I run rSCAN calculations in Quantum ESPRESSO for 8 crystals of four elements, and the table shows the resulting effective electron mass and minimum direct gap. These values use structures that I first relax with PBEsol. The mean atomic mass is not a calculated result. It follows from the formula alone.

\begin{tabular}{lrrrr}
\hline
crystal & structure & electron mass (mₑ) & minimum direct gap (eV) & mean atomic mass (u) \\
\hline
Li3TaNb2O9 & Cm & 0.8 & 3.7 & 35.44 \\
SrCaPCl & P4/mmm & 0.2 & 0.3 & 48.53 \\
Rb2BaZnF6 & P4/mmm & 0.6 & 4.7 & 48.76 \\
Cs2KLiCl4 & P4mm & 0.6 & 4.6 & 56.71 \\
Cs3TaNb2O9 & P4mm & 0.5 & 3.0 & 60.63 \\
Cs2LiAgCl4 & P4mm & 0.4 & 4.0 & 65.30 \\
Ba2CaWS6 & I4/m & 0.4 & 0.5 & 69.09 \\
Cs2AgAuCl6 & I4/mmm & 0.3 & 0.7 & 78.34 \\
\hline
\end{tabular}

Rb2BaZnF6 has the largest minimum direct gap in the table, 4.7 eV, and SrCaPCl the smallest, 0.3 eV. The minimum direct gap and the effective electron mass mostly go together. A larger minimum direct gap usually comes with a larger effective electron mass. Rb2BaZnF6 and Li3TaNb2O9 go against this: Rb2BaZnF6 has the larger minimum direct gap (4.7 eV against 3.7 eV), yet its effective electron mass is smaller, 0.6 mₑ against 0.8 mₑ. The mean minimum direct gap is 4.1 eV among the crystals that contain lithium (there are 3) and 1.8 eV among the others.